# Crystals of three elements and their calculated band gap, elastic constant C12 and elastic constant C33

We used SIESTA with PBEsol+D3 to calculate the band gap, elastic constant C12 and elastic constant C33 of 9 crystals of three elements, and the table summarizes what came out. The mean atomic mass listed in the table is taken from the formula rather than from the calculations.

```
crystal  structure  band gap (eV)  C12 (GPa)  C33 (GPa)  mean atomic mass (u)
MgZnSe2        R3m           1.81       45.4       97.7                  61.9
KBiO3          R-3           1.15       68.5       71.2                  59.2
Rb4HCl3     P4/mmm           3.24       17.0       35.5                  56.2
AlAgS2       I-42d           2.07       71.7       85.9                  49.7
SiSnC2         R3m           0.82       85.6      391.7                  42.7
AlAgO2       I-42d           0.66      127.2      123.5                  41.7
GaAlN2        P3m1           2.94      137.6      392.0                  31.2
ZnSiN2         R3m           0.88      135.3      373.8                  30.4
MgBe2P2      P-3m1           0.48       57.5      199.3                  20.9
```

At one end of the range sits GaAlN2, whose elastic constant C12 is 137.6 GPa, and at the other end sits Rb4HCl3, with 17.0 GPa. The elastic constant C12 and the elastic constant C33 broadly rise together: a higher elastic constant C12 usually comes with a higher elastic constant C33. KBiO3 and MgZnSe2 run against this tendency. Although the elastic constant C12 of KBiO3 is higher, 68.5 GPa as against 45.4 GPa, its elastic constant C33 (71.2 GPa) is lower than that of MgZnSe2 (97.7 GPa). Averaged over the 3 crystals that contain aluminium, the elastic constant C12 is 112.2 GPa, whereas the remaining crystals average 68.2 GPa.